Here 10 crystals that contain molybdenum are listed with formation energy and density of states near the Fermi level. These values were calculated in the unnamed plane-wave code with r2SCAN. No calculation enters the mean atomic mass. It is fixed by the composition.

| crystal | structure | formation energy (eV/atom) | DOS within 0.2 eV of the Fermi level (states/eV per atom) | mean atomic mass (u) |
|---|---|---|---|---|
| NbMoSi4 | Cmmm | −0.4324 | 0.27 | 50.2 |
| MoB | I4_1/amd | −0.5263 | 0.31 | 53.4 |
| TiMoPb2O6 | I4/m | −2.1035 | 0.40 | 65.4 |
| TaPt2Mo | Pmm2 | −0.5316 | 0.44 | 166.8 |
| TiTaAl5Mo | P4/mmm | −0.2944 | 0.53 | 57.5 |
| TiAl4Mo | Amm2 | −0.3361 | 0.56 | 42.0 |
| Ti2AlMo | Heusler | −0.3620 | 0.66 | 54.7 |
| TaRh6Mo | P-6m2 | −0.4460 | 0.70 | 111.8 |
| VMoC | I-4m2 | −0.2577 | 0.70 | 53.0 |
| AgMo | R-3m | 0.5652 | 0.71 | 101.9 |

Crystals with a higher formation energy mostly have a higher density of states near the Fermi level as well. The rule has exceptions. The tendency fails for TiTaAl5Mo and TaRh6Mo. The formation energy is −0.2944 eV/atom for TiTaAl5Mo and −0.4460 eV/atom for TaRh6Mo. The density of states near the Fermi level is 0.53 states/eV per atom for TiTaAl5Mo and 0.70 states/eV per atom for TaRh6Mo, so that of TiTaAl5Mo is lower.